Computed effective electron mass, effective hole mass and formation energy for crystals of three elements

We calculated the effective electron mass, effective hole mass and formation energy of 12 crystals of three elements with r2SCAN, using GPAW 26.7.0, and list them in the following table. Mean atomic masses follow directly from the formulas and are not calculation results.

| crystal | structure | electron mass (mₑ) | hole mass (mₑ) | formation energy (eV/atom) | mean atomic mass (u) |
|---|---|---|---|---|---|
| Ge2Bi2Se5 | Cm | 0.166 | 0.39 | -0.2682 | 106.5 |
| In8AsP7 | Cm | 0.064 | 0.15 | -0.3863 | 75.6 |
| Al2SbAs | R3m | 0.133 | 0.23 | -0.4133 | 62.7 |
| AlGa2As3 | Cmc2_1 | 0.177 | 0.21 | -0.5059 | 65.2 |
| Li12BiSb3 | Pm-3m | 0.320 | 0.28 | -0.6986 | 41.1 |
| Mg4As2Se | P-6m2 | 0.164 | 0.53 | -0.7780 | 46.6 |
| Be4TeSe3 | P-43m | 0.321 | 0.34 | -0.7908 | 50.1 |
| MgCdTe2 | R3m | 0.141 | 0.32 | -0.8102 | 98.0 |
| TiSnS4 | I-4 | 0.683 | 0.94 | -0.8566 | 49.1 |
| Zn8Se3S5 | P3m1 | 0.172 | 0.46 | -0.9376 | 57.5 |
| LaTaO4 | Cmmm | 0.784 | 1.31 | -3.2429 | 64.0 |
| ZrTi3O8 | Immm | 1.061 | 2.18 | -3.3753 | 30.2 |

In most cases, the higher the formation energy, the smaller the effective hole mass. The trend does not hold for Ge2Bi2Se5 and AlGa2As3, among others: Ge2Bi2Se5 has the higher formation energy of the two (-0.2682 eV/atom against -0.5059 eV/atom) but a larger effective hole mass (0.39 mₑ against 0.21 mₑ). The comparison of Mg4As2Se with MgCdTe2 also runs against the tendency. Mg4As2Se has a higher formation energy, -0.7780 eV/atom compared with -0.8102 eV/atom, while its effective hole mass, 0.53 mₑ, is larger than that of MgCdTe2, 0.32 mₑ.